The following table contains calculated values of the Debye temperature and elastic constant C12 for 9 crystals that contain zinc. The calculations were performed in LAMMPS 22 Jul 2025 with Stillinger-Weber.

```
crystal,structure,elastic Debye temperature (K),C12 (GPa)
Zn2SeS,P3m1,324.87,61.5
Zn2HgTeSe2,P3m1,212.71,49.8
ZnCd2HgS4,P3m1,296.19,48.6
ZnHg4S5,I-4m2,203.51,48.0
ZnTe,R3m,206.46,38.4
Zn6HgTe7,R3m,192.15,37.7
Zn2CdTe2Se,I-4m2,224.40,36.2
ZnHg2Se3,I-4m2,188.16,35.2
ZnCd2HgTe4,P-4m2,176.85,27.3
```

Of the crystals in the table, Zn2SeS has the highest Debye temperature, at 324.87 K, and ZnCd2HgTe4 has the lowest, at 176.85 K. A tendency is apparent: where the Debye temperature is higher, the elastic constant C12 is usually higher as well. The tendency is not followed by Zn2CdTe2Se and ZnHg4S5. Here Zn2CdTe2Se has the higher Debye temperature, 224.40 K compared with 203.51 K, while its elastic constant C12 of 36.2 GPa is lower than the value of 48.0 GPa for ZnHg4S5.